## Point defects in crystals that contain nitrogen: outward shift of the neighbours and defect formation energy

Quantum ESPRESSO calculations with PBEsol gave the outward shift of the neighbours and defect formation energy of the 17 point defects in crystals that contain nitrogen set out in the table.

```
crystal    crystal structure                                               defect  mean outward shift of neighbours (Å)  defect formation energy (eV)
ZrHfCN                  P3m1                         Zr vacancy, cell of 35 atoms                                  0.11                         6.554
YSc2In2N5               R-3m                  In-on-Sc antisite, cell of 30 atoms                                  0.06                         4.468
Sc3ZrN4                Pm-3m  N vacancy (next to 4 Sc and 2 Zr), cell of 31 atoms                                  0.08                         4.143
Zr3CN2                 P-3m1           Zr vacancy (site 3 of 3), cell of 35 atoms                                  0.10                         3.967
Zr2TiN3                P-3m1           N vacancy (next to 6 Zr), cell of 23 atoms                                  0.04                         3.590
YSc5N6                 P-3m1            N vacancy (site 3 of 3), cell of 35 atoms                                  0.11                         3.268
ScAlInN3                P3m1  N vacancy (next to 3 In and 3 Sc), cell of 23 atoms                                  0.00                         2.837
Zr3TiN4                Pm-3m                         Ti vacancy, cell of 31 atoms                                  0.14                         2.587
VW2N3                  P-6m2                    W-on-V antisite, cell of 24 atoms                                  0.02                         2.336
WMo3N4                 P-6m2   N vacancy (next to 3 Mo and 3 W), cell of 31 atoms                                 -0.01                         1.900
V4C3N                  Pm-3m                          N vacancy, cell of 31 atoms                                  0.15                         1.439
AlGaIn2N4                 Pm                  In-on-Ga antisite, cell of 32 atoms                                  0.16                         1.399
TaWMo2N4                P3m1                         Ta vacancy, cell of 31 atoms                                  0.01                         0.780
ZrTi2N3                P-3m1                  Zr-on-Ti antisite, cell of 24 atoms                                  0.06                         0.253
AlBN2                   P3m1                   B-on-Al antisite, cell of 36 atoms                                 -0.19                        -0.043
B3PN2                     Cm            B vacancy (site 1 of 6), cell of 35 atoms                                  0.13                        -0.514
TiMoN2              P6_3/mmc                  Ti-on-Mo antisite, cell of 32 atoms                                 -0.01                        -1.833
```

For outward shift of the neighbours, the extremes are the In-on-Ga antisite in AlGaIn2N4 at 0.16 Å and the B-on-Al antisite in AlBN2 at -0.19 Å, the former being the largest and the latter the smallest in the set. No obvious pattern links the outward shift of the neighbours of these crystals to their defect formation energy. Mean outward shift of the neighbours: -0.01 Å for the 3 crystals that contain aluminium, 0.07 Å for all the others.

Neutral defects throughout. The energies assume atoms are exchanged with the pure elements.